The table below lists the transverse speed of sound and isotopically pure lattice thermal conductivity at 300 K of 6 crystals of three elements. All values were calculated with PET-OMAD-S in UPET.

| crystal | structure | transverse speed of sound (km/s) | lattice thermal conductivity at 300 K, single isotopes (W/(m K)) |
|---|---|---|---|
| BaLiAs | P-6m2 | 2.108 | 3 |
| TaCu3Se4 | P-43m | 1.815 | 4 |
| RbLuTe2 | R-3m | 1.577 | 2 |
| Zn4Se3O | P-43m | 2.369 | 10 |
| YScN2 | Pmmn | 5.055 | 10 |
| Al2GaSb3 | P3m1 | 2.437 | 33 |

- No crystal here exceeds YScN2 in transverse speed of sound, which reaches 5.055 km/s, and none falls below RbLuTe2, which comes to 1.577 km/s.
- In most pairs of crystals, the one with the higher transverse speed of sound also has the higher isotopically pure lattice thermal conductivity at 300 K.
- Compare BaLiAs with TaCu3Se4: although BaLiAs has the higher transverse speed of sound, 2.108 km/s as opposed to 1.815 km/s, its isotopically pure lattice thermal conductivity at 300 K (3 W/(m K)) is lower than that of TaCu3Se4 (4 W/(m K)).